I calculated density of states near the Fermi level, distance to the site's neighbours, substitution energy and change in volume per atom for 10 point defects in crystals that contain titanium with r2SCAN, using the unnamed code. The results are collected in the table below.

```
crystal    crystal structure                      defect  DOS within 0.4 eV of the Fermi level (states/eV per atom)  mean distance to neighbours (Å)  substitution energy (eV)  change in volume (%)
Ti2Sn               P6_3/mmc  Nb-doped, cell of 36 atoms                                                      0.801                            3.030                      0.16                 0.091
Ti3Au                  Pm-3n  Hf-doped, cell of 32 atoms                                                      0.998                            2.994                      0.25                 1.000
TiNbSi4                 F222  Zr-doped, cell of 36 atoms                                                      0.255                            2.892                      0.18                 1.445
TiNiSi2                 Pmmm  In-doped, cell of 32 atoms                                                      0.482                            2.772                      0.97                 2.735
TiSe               NiAs type  Sn-doped, cell of 36 atoms                                                      0.724                            2.768                      3.89                 4.136
ZrTi3Si8                Amm2  Al-doped, cell of 36 atoms                                                      0.257                            2.688                      0.23                 0.250
TiTaNb2N4               P3m1  Bi-doped, cell of 32 atoms                                                      0.306                            2.394                      7.54                 3.010
ZrHf2TiN4               C2/m   O-doped, cell of 32 atoms                                                      0.358                            2.330                     -1.31                 0.125
ZrTiN2                  R-3m   O-doped, cell of 32 atoms                                                      0.364                            2.287                     -1.62                 0.161
TiB                     Pnma   P-doped, cell of 32 atoms                                                      0.464                            1.996                     -0.63                 1.605
```

Sorting by change in volume per atom shows a tendency: the crystals with a larger change in volume per atom mostly have a higher substitution energy. This does not hold for P-doped TiB and Al-doped ZrTi3Si8. Although P-doped TiB has the larger change in volume per atom (1.605 % against 0.250 %), its substitution energy of -0.63 eV is lower than that of Al-doped ZrTi3Si8, 0.23 eV. The largest change in volume per atom in the table belongs to Sn-doped TiSe (4.136 %), the smallest to Nb-doped Ti2Sn (0.091 %). For the 3 crystals that contain zirconium, the change in volume per atom averages 0.179 %. For all other crystals in the table it averages 2.003 %. The pure elements serve as the source and sink of exchanged atoms, and the defects are neutral.